# Table of change in volume per atom and distance to the site's neighbours for point defects in crystals that contain gallium

Here I have collected change in volume per atom and distance to the site's neighbours for 10 point defects in crystals that contain gallium. All values were calculated with LDA, using the unnamed plane-wave code.

| crystal | crystal structure | defect | change in volume (%) | mean distance to neighbours (Å) |
|---|---|---|---|---|
| AlGa2N3 | P3m1 | Ti-doped, cell of 48 atoms | 0.593 | 1.957 |
| GaAlAs2 | P-4m2 | C-doped, cell of 32 atoms | -3.945 | 1.990 |
| Al2Ga4PN5 | P3m1 | Sn-doped, cell of 48 atoms | 2.196 | 2.099 |
| GaCuGe2O6 | R3 | Sb-doped, cell of 40 atoms | 3.595 | 2.104 |
| Al2Ga2PN3 | Pm | O-doped, cell of 32 atoms | 1.340 | 2.141 |
| Al5GaAs3P2N | Cm | Sn-doped, cell of 36 atoms | 2.080 | 2.553 |
| Ga2BiAs | R3m | Sn-doped, cell of 52 atoms | 0.519 | 2.591 |
| GaAs | wurtzite | Pb-doped, cell of 48 atoms | 2.114 | 2.690 |
| Al3Ga3Sb5As | Cm | Te-doped, cell of 24 atoms | 0.935 | 2.719 |
| K2Ga3 | I4/mmm | 8.33% Hg | 1.176 | 2.825 |

Across these crystals, the distance to the site's neighbours does not follow the change in volume per atom in any obvious way. The largest change in volume per atom in the table belongs to Sb-doped GaCuGe2O6 (3.595 %), the smallest to C-doped GaAlAs2 (-3.945 %).